Crystals that contain ruthenium: calculated elastic constant C11, mean nearest-neighbour distance and bulk modulus

Below, 16 crystals that contain ruthenium are listed together with their elastic constant C11, mean nearest-neighbour distance and bulk modulus, which were obtained from PBEsol calculations in the unnamed code. Unlike the other columns, the mean atomic mass follows directly from the formula.

```
crystal              mean atomic mass (u)  C11 (GPa)  mean nearest-neighbour distance (Å)  bulk modulus (GPa)
Nb8Ru (I4/mmm)                         94      308.3                                 2.77                 201
TaNb2Ru3 (P4/mmm)                     112      367.0                                 2.70                 254
MgRu2 (cubic Laves)                    75      197.1                                 2.69                 180
Ti2TaNbRu4 (P4/mmm)                    97      360.6                                 2.68                 250
Ru8W (I4/mmm)                         110      625.6                                 2.66                 339
Ti2TaRu3 (P4/mmm)                      97      394.6                                 2.65                 245
CoRu2Sn (Heusler)                      95      281.7                                 2.65                 218
TiRu2W (P4/mmm)                       108      481.3                                 2.62                 280
GaRu (CsCl type)                       85      330.7                                 2.59                 227
VFeRu2 (Heusler)                       77      360.2                                 2.56                 253
AlNiRuMo (P4mm)                        71      371.9                                 2.54                 229
LaRu3B2 (P6/mmm)                       77      375.8                                 2.33                 229
Zr2RuN3 (P-3m1)                        54      543.4                                 2.20                 295
ZrHfRuN3 (P3m1)                        69      542.7                                 2.19                 296
Sr3Zr2RuO9 (P-3m1)                     46      287.8                                 2.17                 174
RuWN2 (P3m1)                           78      385.3                                 2.00                 293
```

Crystals with a higher elastic constant C11 tend to have a higher bulk modulus as well. An exception is found in LaRu3B2 and VFeRu2: the elastic constant C11 of LaRu3B2 is higher (375.8 GPa against 360.2 GPa), yet its bulk modulus is lower (229 GPa against 253 GPa).

A mean elastic constant C11 of 497.4 GPa is found for the 3 crystals that contain tungsten, compared with 363.2 GPa for the rest. The lowest elastic constant C11 was calculated for MgRu2 and the highest for Ru8W, with values of 197.1 GPa and 625.6 GPa respectively.